Calculations with PBE+D3(BJ) in GPAW 26.7.0 were carried out for 10 crystals of space group P3m1. The table lists the resulting lattice parameter a and maximum atomic spin moment. Unlike the other columns, the mean atomic mass came directly from the composition.

| crystal | a (Å) | max. spin moment of an atom (μB) | mean atomic mass (u) |
|---|---|---|---|
| V2WMoS8 | 3.15 | 0.7 | 53.2 |
| NbReMo2S8 | 3.20 | 0.3 | 60.6 |
| ZrV2Se5S | 3.47 | 1.1 | 68.9 |
| TaVSe2S2 | 3.30 | 0.8 | 75.7 |
| VRe3Se3S5 | 3.17 | 0.1 | 83.9 |
| Zr2VTe3Se3 | 3.69 | 1.3 | 94.8 |
| Nb3VTe4Se4 | 3.50 | 0.8 | 96.3 |
| ReWSe2S2 | 3.19 | 0.4 | 98.7 |
| Ta2ReMoSe8 | 3.37 | 0.4 | 106.3 |
| HfTaVTe6 | 3.71 | 1.3 | 130.7 |

In most cases, the crystals with the larger maximum atomic spin moment also showed the larger lattice parameter a. Against the tendency, V2WMoS8 shows a larger maximum atomic spin moment than NbReMo2S8 (0.7 μB vs. 0.3 μB), while its lattice parameter a is smaller (3.15 Å vs. 3.20 Å). A mean maximum atomic spin moment of 0.3 μB was found for the 4 crystals that contain rhenium, compared with 1.0 μB for the remainder.

Whether each of these crystals could be synthesised was outside what the calculations showed. Some had been proposed only on paper.